Here we have calculated the Grüneisen parameter and elastic constant C13 for 13 crystals that contain palladium, using PET-OMAD-S as the method and UPET as the program, and collected the results in a table.

```
crystal   structure  Grüneisen parameter at 300 K  C13 (GPa)
TaPd         P4/mmm                          2.54      130.9
VPd          P4/mmm                          2.07      128.3
LuPd2Si2     I4/mmm                          2.24      123.0
BaPd5        P6/mmm                          1.92       96.4
CaPd5        P6/mmm                          1.81       96.3
SrPd2P2      I4/mmm                          2.20       86.6
BaPd2P2      I4/mmm                          2.52       84.9
Cd3Pd2        P-3m1                          2.41       60.0
ZnPdF6          R-3                          0.76       34.9
CdPdF6          R-3                          0.35       28.1
K2PdC2        P-3m1                          1.15       10.6
Rb2PdC2       P-3m1                          1.18       10.5
K2PdBr4      P4/mmm                          1.40        6.2
```

The elastic constant C13 and the Grüneisen parameter generally go up together here: where the elastic constant C13 is higher, the Grüneisen parameter is usually larger too. An exception can be found in VPd and BaPd2P2. With 128.3 GPa, VPd has a higher elastic constant C13 than BaPd2P2 with 84.9 GPa, yet its Grüneisen parameter (2.07) is smaller than the Grüneisen parameter of BaPd2P2 (2.52). If we sort the table by elastic constant C13, TaPd comes out on top with 130.9 GPa, and K2PdBr4 sits at the bottom with 6.2 GPa.